The following table presents calculated values of the density, minimum direct gap and mean nearest-neighbour distance for 10 crystals that contain oxygen. The calculations were performed in GPAW with RPBE. Whereas the other quantities were calculated, the mean atomic mass is fixed by the chemical formula.

| crystal | structure | density (g/cm³) | mean atomic mass (u) | minimum direct gap (eV) | mean nearest-neighbour distance (Å) |
|---|---|---|---|---|---|
| BaZrO3 | cubic perovskite | 5.94 | 55.3 | 3.4 | 2.31 |
| Y2SO2 | P-3m1 | 4.74 | 48.4 | 3.5 | 2.41 |
| ZrO2 | P4_2/nmc | 5.79 | 41.1 | 4.2 | 2.07 |
| CdSiO3 | R-3c | 6.40 | 37.7 | 2.3 | 1.94 |
| TiGeO3 | cubic perovskite | 4.67 | 33.7 | 2.2 | 2.12 |
| ScAlCu2O4 | P-3m1 | 4.53 | 32.9 | 2.2 | 1.93 |
| CaTiO3 | cubic perovskite | 3.74 | 27.2 | 2.4 | 2.12 |
| TiSi2O6 | C222 | 2.24 | 22.2 | 4.1 | 1.67 |
| ScBO3 | R-3c | 3.27 | 20.8 | 4.1 | 1.55 |
| MgSiO3 | R3c | 3.74 | 20.1 | 4.7 | 1.84 |

- Of the crystals in the table, CdSiO3 has the highest density (6.40 g/cm³) and TiSi2O6 the lowest (2.24 g/cm³).
- A tendency can be observed for the mean atomic mass to be higher in crystals whose density is higher, though not without exceptions.
- The tendency does not hold for CdSiO3 and Y2SO2. The density is 6.40 g/cm³ for CdSiO3 and 4.74 g/cm³ for Y2SO2, but the mean atomic mass of CdSiO3, 37.7 u, is lower than the 48.4 u of Y2SO2.
- It may appear surprising that Y2SO2 is less dense than CdSiO3, given that its atoms are heavier. The explanation is that they take up more room (16.9 Å³ per atom against 9.8 Å³). As density is mean atomic mass over volume per atom, this is sufficient to account for the difference.
- The same irregularity appears for MgSiO3 relative to TiSi2O6. Here MgSiO3 has the higher density of the two, with 3.74 g/cm³ against 2.24 g/cm³, and yet its mean atomic mass is lower, amounting to 20.1 u as against 22.2 u for TiSi2O6.
- Although the atoms of TiSi2O6 are heavier, it is the less dense of the two. This is because they occupy more space, with a volume per atom of 16.4 Å³ against 8.9 Å³ for MgSiO3. Since density is the mean atomic mass divided by the volume per atom, the additional volume more than compensates for the greater mass.
- The 3 crystals that contain titanium have a mean density of 3.55 g/cm³, against 4.92 g/cm³ for the remaining crystals.